## Computed Young's modulus, volume per atom and elastic constant C12 of crystals of space group Pa-3

Here are 12 crystals of space group Pa-3. For each one we give the Young's modulus, volume per atom and elastic constant C12, calculated with r2SCAN in the unnamed code.

| crystal | Young's modulus (GPa) | volume per atom (Å³) | C12 (GPa) |
|---|---|---|---|
| GeO2 | 426.45 | 8.617 | 169.54 |
| RuO2 | 421.60 | 9.437 | 213.35 |
| IrO2 | 405.70 | 9.689 | 237.61 |
| OsS2 | 366.57 | 14.935 | 68.69 |
| FeS2 | 331.35 | 13.152 | 30.17 |
| RuS2 | 319.56 | 14.888 | 59.59 |
| HfO2 | 294.59 | 11.447 | 172.30 |
| PtAs2 | 244.51 | 18.084 | 62.57 |
| RuTe2 | 206.88 | 22.275 | 47.50 |
| NiAs2 | 187.39 | 15.845 | 50.11 |
| PtSe2 | 106.95 | 19.738 | 96.98 |
| PdTe2 | 66.63 | 24.744 | 60.45 |

In most cases a larger volume per atom goes with a lower Young's modulus. Take OsS2 and HfO2. The volume per atom of OsS2 is larger, 14.935 Å³ against 11.447 Å³. But its Young's modulus is higher, 366.57 GPa against 294.59 GPa. The 4 crystals that contain oxygen have a mean Young's modulus of 387.08 GPa. For the others the mean is 228.73 GPa. The highest Young's modulus belongs to GeO2 (426.45 GPa). The lowest Young's modulus belongs to PdTe2 (66.63 GPa).